Crystals that contain arsenic: minimum direct gap, density, volume per atom and formation energy

This table gathers calculated minimum direct gap, density, volume per atom and formation energy for 12 crystals that contain arsenic. The calculations were done in VASP 6.6.1 with r2SCAN.

```
crystal      structure  minimum direct gap (eV)  density (g/cm³)  volume per atom (Å³)  formation energy (eV/atom)
Mg2SiSnAs4         I-4                    1.552              4.0                 25.45                       -0.42
Ga4In3As5P2        R3m                    0.419              5.1                 24.43                       -0.40
ZnBeSi2As4       I-42m                    0.968              4.4                 20.10                       -0.26
Al4GaAs3P2       I-4m2                    1.875              3.5                 21.84                       -0.62
Al5AsP4           Imm2                    1.761              2.6                 20.93                       -0.72
Al2Ga3InAs6         Cm                    0.990              4.8                 23.69                       -0.48
Ga3AsP2           P3m1                    1.691              4.6                 21.04                       -0.49
B5Sb2AsP2          R3m                    1.497              4.9                 14.61                        0.05
In4As3P            R3m                    0.258              5.3                 27.79                       -0.38
Al3In2As4N          Cm                    0.293              4.7                 22.03                       -0.48
LiAsSe2            R3m                    1.421              4.7                 21.14                       -0.54
Al3As2P         Cmc2_1                    2.493              3.3                 22.04                       -0.66
```

The highest density belongs to In4As3P (5.3 g/cm³). The lowest density belongs to Al5AsP4 (2.6 g/cm³). The density and the minimum direct gap mostly move in opposite directions here.

The tendency does not hold everywhere. Compare B5Sb2AsP2 and ZnBeSi2As4: the density is 4.9 g/cm³ for B5Sb2AsP2 and 4.4 g/cm³ for ZnBeSi2As4, while the minimum direct gap is 1.497 eV for B5Sb2AsP2 and 0.968 eV for ZnBeSi2As4, so the minimum direct gap of B5Sb2AsP2 is larger. The mean density is 5.0 g/cm³ for the 4 crystals that contain indium and 4.0 g/cm³ for those that do not.